Crystals of space group Cmc2_1: maximum zone-centre phonon frequency without LO shift, minimum optical phonon frequency and volume per atom

Listed here are 11 crystals of space group Cmc2_1 together with their maximum zone-centre phonon frequency without LO shift, minimum optical phonon frequency and volume per atom, each obtained from a SevenNet-l3i5 calculation in SevenNet.

<table>
<tr><th>crystal</th><th>max. phonon at Γ, no LO shift (cm⁻¹)</th><th>min. optical phonon at Γ (cm⁻¹)</th><th>volume per atom (Å³)</th></tr>
<tr><td>Cu2SiO3</td><td>1021.4</td><td>58</td><td>12.6</td></tr>
<tr><td>BaSrHgP2</td><td>254.4</td><td>44</td><td>29.1</td></tr>
<tr><td>La2Si2O7</td><td>912.1</td><td>−131</td><td>11.7</td></tr>
<tr><td>TaGaO4</td><td>939.1</td><td>39</td><td>12.9</td></tr>
<tr><td>SiAs2O5</td><td>964.9</td><td>68</td><td>14.2</td></tr>
<tr><td>Si2As2O</td><td>786.5</td><td>70</td><td>20.1</td></tr>
<tr><td>Cu2SiS3</td><td>522.7</td><td>67</td><td>17.8</td></tr>
<tr><td>BaSrZnP2</td><td>252.6</td><td>54</td><td>27.4</td></tr>
<tr><td>CuGeO2</td><td>537.1</td><td>43</td><td>12.3</td></tr>
<tr><td>LaAsO4</td><td>762.7</td><td>−147</td><td>12.9</td></tr>
<tr><td>BaSrCdP2</td><td>238.3</td><td>60</td><td>29.1</td></tr>
</table>

Averaged over the 3 crystals that contain phosphorus, the volume per atom is 28.5 Å³, compared with 14.3 Å³ for the rest. The volume per atom and the maximum zone-centre phonon frequency without LO shift tend to move in opposite directions: a larger volume per atom usually comes with a lower maximum zone-centre phonon frequency without LO shift. Not every pair follows the pattern. For SiAs2O5 and CuGeO2, the volumes per atom are 14.2 Å³ and 12.3 Å³, so SiAs2O5 has the larger volume per atom, yet the maximum zone-centre phonon frequencies without LO shift are 964.9 cm⁻¹ and 537.1 cm⁻¹, and the maximum zone-centre phonon frequency without LO shift of SiAs2O5 is the higher one. In the table of phonon frequencies, a negative value stands for an imaginary frequency. It indicates that the structure is not stable in this form.